# Crystals that contain nitrogen: band gap and effective electron mass

We look at 7 crystals that contain nitrogen. The table gives their band gap and effective electron mass. The values were calculated in SIESTA with optB88-vdW. The structures used here come from an earlier relaxation with rev-vdW-DF2. The mean atomic mass was worked out from the formula. It is not a result of the calculations.

\begin{tabular}{lrrrr}
\hline
crystal & structure & mean atomic mass (u) & band gap (eV) & electron mass (mₑ) \\
\hline
Al3B5N8 & C2 & 15 & 3.003 & 1.0 \\
ScGa2BN4 & P3m1 & 31 & 2.004 & 0.6 \\
YGa2BN4 & P3m1 & 37 & 1.327 & 0.5 \\
BN & P6\_3/mmc & 12 & 3.494 & 0.5 \\
Al2GaBN4 & Pmm2 & 24 & 2.028 & 0.4 \\
Ga2InBN4 & P3m1 & 40 & 0.972 & 0.2 \\
Al2PN & P-6m2 & 25 & 0.445 & 0.2 \\
\hline
\end{tabular}

BN has the largest band gap in the table, 3.494 eV. The smallest band gap belongs to Al2PN, with 0.445 eV. The band gap and the mean atomic mass mostly move in opposite ways. A crystal with a larger band gap usually has a lower mean atomic mass. Not every pair follows the trend. Take YGa2BN4 and Al2PN, with a band gap of 1.327 eV and 0.445 eV. The mean atomic mass values are 37 u and 25 u. So the mean atomic mass of YGa2BN4 is higher, against the trend.

These calculations do not show whether all of these crystals can be made. Some exist only on paper.